Each row is one of 10 films with (311) faces. The columns give surface energy and mean nearest-neighbour distance. Every value was calculated with EAM, using LAMMPS.

| crystal | crystal structure | film | surface energy (J/m²) | mean nearest-neighbour distance (Å) |
|---|---|---|---|---|
| FeNi3(311) | Cu3Au type | 4.2 Å | 2.1 | 2.4026 |
| Ni(311) | fcc | 9.4 Å | 2.0 | 2.4477 |
| Nb(311) | bcc | 4.0 Å | 2.1 | 2.5027 |
| Cu(311) | fcc | 10.8 Å | 1.4 | 2.5123 |
| CuAu3(311) | Cu3Au type | 6.0 Å | 1.5 | 2.6310 |
| Ru(311) | fcc | 6.9 Å | 2.9 | 2.6711 |
| Au(311) | fcc | 11.1 Å | 1.5 | 2.7390 |
| Al(311) | fcc | 8.5 Å | 1.0 | 2.8359 |
| Ag(311) | fcc | 12.2 Å | 0.8 | 2.8529 |
| Mg(311) | fcc | 9.5 Å | 0.4 | 3.1470 |

- The mean nearest-neighbour distance and the surface energy tend to move in opposite directions. Crystals with a larger mean nearest-neighbour distance mostly have a lower surface energy.
- Not every pair fits. For Ru(311), the mean nearest-neighbour distance is 2.6711 Å, larger than the 2.4477 Å of Ni(311). Its surface energy of 2.9 J/m² is higher than the 2.0 J/m² of Ni(311).
- No crystal here exceeds Ru(311) in surface energy, at 2.9 J/m². None falls below Mg(311), at 0.4 J/m².